Calculations with PBE+D3 in GPAW 26.7.0 supplied the ionisation energy and minimum direct gap shown below for 8 sheets that contain oxygen. All structures used here had first been relaxed with PBE+D3(BJ).

```
crystal           form  ionisation energy (eV)  minimum direct gap (eV)
As2O3     single layer                     5.7                    4.347
Li2TeO3       2 layers                     5.4                    3.617
CuAuO4F2      2 layers                     7.0                    1.026
Hg2SiO4       2 layers                     6.7                    2.990
SnO           3 layers                     4.1                    1.834
SnPbO2        4 layers                     3.4                    1.620
MgZnH4O4      3 layers                     3.8                    2.936
AlHO2         3 layers                     5.7                    4.492
```

No consistent connection between the ionisation energy and the minimum direct gap can be seen among these crystals. The ionisation energy is highest for CuAuO4F2 and lowest for SnPbO2, the two values being 7.0 eV and 3.4 eV.